Using FLEUR at the PBE level, the densities of states near the Fermi level were computed for 17 crystals of three elements, and the table below reports them. Structural relaxation was carried out earlier with PBEsol, and the relaxed structures served as input for these calculations. The mean atomic mass is not a calculated result. It follows directly from the chemical formula.

```
crystal,structure,mean atomic mass (u),DOS within 0.2 eV of the Fermi level (states/eV per atom)
VCoB2,I-4m2,33,0.5
AlNi3C,Pm-3m,43,0.4
VNiSi,half-Heusler,46,1.3
MnFe2Co2,Fmmm,57,1.2
Fe2Co3Ni3,Pmmm,58,0.8
TiGaCo2,P4/mmm,59,0.7
Al4CuPt,P4/mmm,61,0.3
LiAl2Ir,Heusler,63,0.4
Y2InP3,P-6m2,64,0.2
ZrHfSi2,Pmc2_1,81,0.2
Ta4NbC5,R-3m,88,0.3
HfTaN2,P4/mmm,97,0.4
ZrTaSi,Ima2,100,0.5
SrTaSe2,P-6m2,107,0.6
CaTi2Pb2,P4/nmm,110,1.6
CoIrRu,I4mm,117,1.2
LuPtBi,half-Heusler,193,0.1
```

The mean atomic mass gives little indication of the density of states near the Fermi level here, since the two do not follow each other in any clear way. Of the crystals in the table, CaTi2Pb2 has the highest density of states near the Fermi level, at 1.6 states/eV per atom, and LuPtBi the lowest density of states near the Fermi level, at 0.1 states/eV per atom.